The density and volume per atom shown here were obtained from PET-MAD-S 1.6 calculations in UPET for 8 crystals of three elements. The mean atomic mass was not calculated in the runs. It was worked out from the chemical formula.

| crystal | structure | density (g/cm³) | volume per atom (Å³) | mean atomic mass (u) |
|---|---|---|---|---|
| YAuPb | half-Heusler | 10.41 | 26.21 | 164.4 |
| PbZrO3 | cubic perovskite | 8.01 | 14.36 | 69.3 |
| NbNO | P2_1/c | 6.32 | 10.76 | 41.0 |
| TiTaMo6 | P4/mmm | 10.45 | 15.98 | 100.6 |
| Pd3PtSi4 | Pm | 8.77 | 14.83 | 78.3 |
| HfTa2Ge6 | C222 | 10.96 | 16.43 | 108.5 |
| AlIn3P4 | P-43m | 4.23 | 24.29 | 61.9 |
| Sn2Sb2Te5 | C2/m | 6.10 | 33.82 | 124.3 |

When the crystals were compared, those with a larger volume per atom mostly also had a higher mean atomic mass. The trend was broken by AlIn3P4 and TiTaMo6: although the volume per atom of AlIn3P4 (24.29 Å³) was larger than that of TiTaMo6 (15.98 Å³), its mean atomic mass (61.9 u) was lower than that of TiTaMo6 (100.6 u). At the top end, the volume per atom of Sn2Sb2Te5 was 33.82 Å³. At the bottom end was NbNO, with a volume per atom of 10.76 Å³.